The table below lists the band gap, electron affinity and ionisation energy of 6 films with (010) faces, all calculated with WC in Quantum ESPRESSO. Before these runs, the structures had been relaxed using r2SCAN.

\begin{tabular}{lrrrrr}
\hline
crystal & crystal structure & film & band gap (eV) & electron affinity (eV) & ionisation energy (eV) \\
\hline
ZnWO4(010) & P2/c & 11.4 Å & 3.0 & 4.2 & 7.2 \\
Ta2O5(010) & Cmmm & 6.5 Å & 1.9 & 3.7 & 5.6 \\
Cd2HgTe2S(010) & Imm2 & 8.9 Å & 0.9 & 4.3 & 5.2 \\
Mg2TaN3(010) & C2/m & 9.2 Å & 0.6 & 4.0 & 4.6 \\
OsP2(010) & Pnnm & 14.7 Å & 0.5 & 4.9 & 5.4 \\
Ga2InAs3(010) & Imm2 & 18.7 Å & 0.5 & 4.3 & 4.8 \\
\hline
\end{tabular}

Of the crystals in the table, ZnWO4(010) had the highest ionisation energy (7.2 eV) and Mg2TaN3(010) the lowest ionisation energy (4.6 eV). Crystals with a higher ionisation energy mostly had a larger band gap as well. Against this tendency, the band gap of OsP2(010) (0.5 eV) was smaller than that of Mg2TaN3(010) (0.6 eV), even though OsP2(010) had the higher ionisation energy (5.4 eV against 4.6 eV).